## Calculated Fermi velocity and density of states near the Fermi level of crystals of space group Cmmm

Calculated values (PBE+rVV10L, VASP 6.6.1) of the Fermi velocity and density of states near the Fermi level are listed for 8 crystals of space group Cmmm. Structures: relaxed with PBE before these calculations. The column of mean atomic mass is derived from the formula alone.

| crystal | mean Fermi velocity (×10⁵ m/s) | DOS within 0.2 eV of the Fermi level (states/eV per atom) | mean atomic mass (u) |
|---|---|---|---|
| TaNb | 5.21 | 1.43 | 136.93 |
| TiW | 3.97 | 1.41 | 115.85 |
| TiMo | 4.36 | 1.22 | 71.91 |
| TaMn | 4.08 | 1.01 | 117.94 |
| TaW | 6.23 | 0.77 | 182.39 |
| TaMo | 6.44 | 0.73 | 138.45 |
| WMo | 7.58 | 0.54 | 139.90 |
| TaRe | 6.47 | 0.53 | 183.58 |

The density of states near the Fermi level is highest for TaNb (1.43 states/eV per atom) and lowest for TaRe (0.53 states/eV per atom). Fermi velocity and density of states near the Fermi level mostly run opposite: a higher Fermi velocity usually means a lower density of states near the Fermi level. An exception: the Fermi velocity of TaNb is higher than that of TaMn (5.21 ×10⁵ m/s against 4.08 ×10⁵ m/s), but its density of states near the Fermi level is higher (1.43 states/eV per atom against 1.01 states/eV per atom).